# A table of crystals that contain aluminium and their shear modulus and elastic constant C11

CP2K 2026.2 was used to compute the shear modulus and elastic constant C11 of 10 crystals that contain aluminium with revPBE+D3(BJ). The table collects the results.

| crystal | shear modulus (GPa) | C11 (GPa) |
|---|---|---|
| AlN (rock salt) | 256.6 | 495.0 |
| AlP (rock salt) | 64.0 | 243.1 |
| AlN (wurtzite) | 126.1 | 392.9 |
| InAlSb2 (P-4m2) | 24.7 | 89.1 |
| Al3As2P (P3m1) | 45.1 | 151.4 |
| Al2AsP (R3m) | 46.2 | 155.7 |
| AlSb (wurtzite) | 30.4 | 102.9 |
| AlBSb2 (P-4m2) | 46.1 | 143.6 |
| AlInO3 (R32) | 87.8 | 342.7 |
| AlIn2Sb3 (P3m1) | 22.9 | 82.6 |

In most cases, the crystal with the higher elastic constant C11 also has the higher shear modulus. Not every crystal fits. Al3As2P has a higher elastic constant C11 than AlBSb2, 151.4 GPa against 143.6 GPa. Yet its shear modulus is lower, 45.1 GPa against 46.1 GPa. AlN (rock salt) has the highest elastic constant C11 in the table, at 495.0 GPa. AlIn2Sb3 has the lowest, at 82.6 GPa.